# Antimony-doped crystals: gap between filled and empty levels, distance to the site's neighbours and change in volume per atom

The table covers 10 antimony-doped crystals. For each one it lists the gap between filled and empty levels, distance to the site's neighbours and change in volume per atom, as calculated in the unnamed code with HSE06.

```
crystal     crystal structure                      defect  gap between filled and empty levels (eV)  mean distance to neighbours (Å)  change in volume (%)
Cu2HgSiTe4              I-42m  Sb-doped, cell of 40 atoms                                     0.000                            2.838                  2.09
TiS2                 I4_1/amd  Sb-doped, cell of 24 atoms                                     0.000                            2.562                  3.47
BaYAgTe3                 Cmcm  Sb-doped, cell of 36 atoms                                     0.000                            2.985                 -0.28
TiFe4Si3               P4/mmm  Sb-doped, cell of 32 atoms                                     0.000                            2.447                  2.74
MgHg3Te4                I-42m  Sb-doped, cell of 32 atoms                                     0.000                            2.764                 -0.22
BP                   wurtzite  Sb-doped, cell of 72 atoms                                     1.629                            2.153                  1.30
InGaZnO4                  R3m  Sb-doped, cell of 28 atoms                                     1.656                            2.277                  1.93
CuPN2                   I-42d  Sb-doped, cell of 40 atoms                                     2.911                            1.943                  3.48
In2Si2O7                 C2/m  Sb-doped, cell of 55 atoms                                     3.288                            2.276                  0.75
LaAsO4                 I4_1/a  Sb-doped, cell of 60 atoms                                     5.660                            1.873                  0.92
```

A larger distance to the site's neighbours usually goes with a smaller gap between filled and empty levels in this table. This is a tendency, and it has exceptions. The tendency does not hold everywhere. Take Sb-doped InGaZnO4 and Sb-doped BP: Sb-doped InGaZnO4 has the larger distance to the site's neighbours, 2.277 Å against 2.153 Å, but its gap between filled and empty levels of 1.656 eV is larger than the 1.629 eV of Sb-doped BP.